Computed effective hole mass, effective electron mass and volume per atom of crystals that contain sodium

The table below lists the effective hole mass, effective electron mass and volume per atom of 14 crystals that contain sodium. All values were calculated with PBEsol in VASP 6.6.1.

```
crystal              hole mass (mₑ)  electron mass (mₑ)  volume per atom (Å³)
Cs5Rb6NaO12 (Pmm2)            3.623               0.826                22.914
Na3Y2InS6 (C2/m)              0.546               0.547                21.688
NaTaS3 (R3c)                  0.791               0.525                20.738
BaNa2SiS4 (I-42m)             1.233               0.480                23.996
Na3BN2 (P2_1/c)               3.226               0.447                13.670
KNaCl2 (Cmcm)                 4.843               0.441                27.953
NaAlSi2O6 (C2/c)              2.574               0.428                10.164
NaAgS (Cmcm)                  0.461               0.409                20.643
Na3AgS2 (Ibam)                1.243               0.385                22.751
NaGaGe2O6 (C2/c)              3.711               0.319                11.498
NaLaZn3CdP4 (Pm)              0.288               0.314                19.832
KNaI2 (R-3m)                  0.887               0.290                37.655
Na2S (antifluorite)           0.940               0.280                22.948
Na2CdSnSe4 (I-42m)            0.631               0.176                24.609
```

The volume per atom ranged from 10.164 Å³ for NaAlSi2O6 to 37.655 Å³ for KNaI2. Sorting the crystals by effective electron mass did not bring them into any recognisable order of volume per atom. For Na3BN2 and KNaCl2, the effective electron mass was nearly equal, 0.447 mₑ against 0.441 mₑ, yet the volume per atom differed clearly, 13.670 Å³ against 27.953 Å³. Calculations like these said nothing about whether the crystals can all be made. Some of them have never been more than paper structures.